Each row is one of 17 crystals of three elements. The columns hold mean nearest-neighbour distance and minimum direct gap. The values come from r2SCAN+D4 calculations run in VASP 6.6.1.

| crystal | structure | mean nearest-neighbour distance (Å) | minimum direct gap (eV) |
|---|---|---|---|
| MgB2H8 | P4_2nm | 1.29 | 5.789 |
| Al7GaN8 | Pmm2 | 1.89 | 3.848 |
| AlBiO3 | R3c | 1.96 | 3.443 |
| GaB3N4 | Imm2 | 1.50 | 2.578 |
| AlInP2 | P3m1 | 2.41 | 2.108 |
| CdZnS2 | P3m1 | 2.38 | 1.898 |
| Ga2SeS | R3m | 2.39 | 1.770 |
| B2SbP | R3m | 2.03 | 1.736 |
| Ga2AsP | P3m1 | 2.38 | 1.293 |
| AlInAs2 | P-4m2 | 2.51 | 1.264 |
| ZnCdTe2 | R3m | 2.69 | 1.256 |
| ZnCdSe2 | P3m1 | 2.50 | 1.246 |
| In2Se2S | P3m1 | 2.65 | 0.955 |
| InAlSb2 | P3m1 | 2.71 | 0.905 |
| NaInCl4 | P3m1 | 2.64 | 0.829 |
| MgHgSe2 | P3m1 | 2.60 | 0.691 |
| GaIn3N4 | Pm | 2.05 | 0.377 |

The mean nearest-neighbour distance ranges from 1.29 Å for MgB2H8 to 2.71 Å for InAlSb2. A larger minimum direct gap tends to go with a smaller mean nearest-neighbour distance. AlInAs2 and GaIn3N4 are one exception to this. The minimum direct gap of AlInAs2 is larger (1.264 eV against 0.377 eV). Its mean nearest-neighbour distance is larger (2.51 Å against 2.05 Å).